Calculated mean nearest-neighbour distance and longitudinal speed of sound of crystals that contain oxygen

The mean nearest-neighbour distance and longitudinal speed of sound of 17 crystals that contain oxygen are listed below. They were computed with the unnamed code, using r2SCAN+rVV10. The mean atomic mass in the table was not calculated. It is taken from the formula.

| crystal | mean nearest-neighbour distance (Å) | longitudinal speed of sound (km/s) | mean atomic mass (u) |
|---|---|---|---|
| ZrSi3O8 (Cmmm) | 1.808 | 10.30 | 25 |
| ZnBe3O4 (I-42m) | 1.690 | 9.32 | 20 |
| ZrGe3O8 (Cmmm) | 1.907 | 8.29 | 36 |
| Y2Si2O7 (P2_1/c) | 1.738 | 7.55 | 31 |
| Y2Si2O7 (P2_1/m) | 1.723 | 7.02 | 31 |
| ScTaO4 (Pnc2) | 1.946 | 6.51 | 48 |
| HfGeSn2O8 (Pm) | 1.974 | 6.08 | 51 |
| ZnO (P4_2/mnm) | 1.932 | 5.76 | 41 |
| Ca2PbO4 (Pbam) | 2.215 | 5.76 | 50 |
| ZrTiSn2O6 (R3m) | 1.997 | 5.66 | 47 |
| Ba2LaNbO6 (C2/m) | 2.174 | 5.52 | 60 |
| SiPbO3 (Cmcm) | 1.943 | 5.35 | 57 |
| MgZnCd2S2O2 (Amm2) | 2.114 | 4.70 | 51 |
| BaHgO2 (R-3m) | 2.140 | 3.18 | 92 |
| CsAgO (I4/mmm) | 2.346 | 2.70 | 86 |
| Cs4Ag3AuO4 (Fmm2) | 2.336 | 2.63 | 93 |
| Cs2AgAuO2 (Fmmm) | 2.329 | 2.57 | 100 |

The longitudinal speed of sound of ZrSi3O8 is 10.30 km/s, the highest in the table. The longitudinal speed of sound of Cs2AgAuO2 is 2.57 km/s, the lowest. Crystals with a higher longitudinal speed of sound mostly have a lower mean atomic mass. There are exceptions.

HfGeSn2O8 does not fit the pattern when set beside ZrTiSn2O6. Its longitudinal speed of sound is higher (6.08 km/s against 5.66 km/s). Its mean atomic mass is higher (51 u against 47 u). If only the 3 crystals that contain silver are counted, the mean longitudinal speed of sound is 2.63 km/s. The other crystals give a mean of 6.50 km/s.